Computed mean nearest-neighbour distance, formation energy and density of crystals that contain zirconium

Collected below are the mean nearest-neighbour distance, formation energy and density of 9 crystals that contain zirconium, obtained from r2SCAN calculations carried out with VASP 6.6.1. As for the mean atomic mass, it follows from the formula alone and is not a product of the calculations.

```
crystal             structure  mean nearest-neighbour distance (Å)  formation energy (eV/atom)  mean atomic mass (u)  density (g/cm³)
ZrGeO4                   Pmmn                                1.938                       −2.55                 37.98             5.90
ZrGeO3       cubic perovskite                                2.224                       −2.19                 42.37             5.07
ZrTiMo2Si8                 Pm                                2.495                       −0.33                 46.31             5.18
ZrTiNb4Si12                P2                                2.568                       −0.53                 47.10             5.29
Zr2HfO6                 P-3m1                                2.187                       −3.78                 50.77             7.75
ZrMoCN                    R3m                                2.213                       −0.87                 53.30             7.81
Zr2HfSiC4                P3m1                                2.074                       −0.34                 54.63             6.12
Zr2HfCN2                 P3m1                                2.286                       −1.74                 66.83             9.08
ZrHf3Ga2                 Fmm2                                2.785                       −0.48                127.69            10.77
```

A higher density generally goes along with a higher mean atomic mass in this table. The tendency is not without exceptions. Thus ZrGeO4 has a higher density than ZrTiMo2Si8 (5.90 g/cm³ against 5.18 g/cm³), yet its mean atomic mass is lower: 37.98 u compared with 46.31 u. In ZrTiMo2Si8 each atom occupies more space than in ZrGeO4, at 14.9 Å³ compared with 10.7 Å³. That alone explains why ZrTiMo2Si8 is the less dense crystal, even with its heavier atoms, since density is mean atomic mass divided by volume per atom. Averaged over the 4 crystals that contain hafnium, the density is 8.43 g/cm³, whereas the others average 5.85 g/cm³.